Effective hole mass and maximum zone-centre phonon frequency without LO shift of crystals that contain lead

Below are the effective hole mass and maximum zone-centre phonon frequency without LO shift of 11 crystals that contain lead, all computed with PBE+D3(BJ) using VASP 6.6.1.

```
crystal    structure  hole mass (mₑ)  max. phonon at Γ, no LO shift (cm⁻¹)
CsPbBr2Cl     P4/mmm           0.158                                 158.9
SnPbSbP          R3m           0.261                                 348.3
SnPbBr6           R3           1.563                                 196.4
CdPbI4          R-3m           0.908                                 137.0
ZnPbNCl         P3m1           1.132                                 702.6
SiPbN2          P3m1           0.432                                 927.9
ZrPbI2O2        P4mm           0.569                                 476.4
HgPbSe2          R3m           0.471                                 169.4
HgPbTeSe      P6_3mc           0.528                                 159.5
SnPbCl6           R3           2.434                                 286.1
TiPbI6            R3           0.658                                 184.5
```

The highest maximum zone-centre phonon frequency without LO shift belongs to SiPbN2 at 927.9 cm⁻¹, the lowest maximum zone-centre phonon frequency without LO shift to CdPbI4 at 137.0 cm⁻¹. In this table, maximum zone-centre phonon frequency without LO shift and effective hole mass show no clear relation.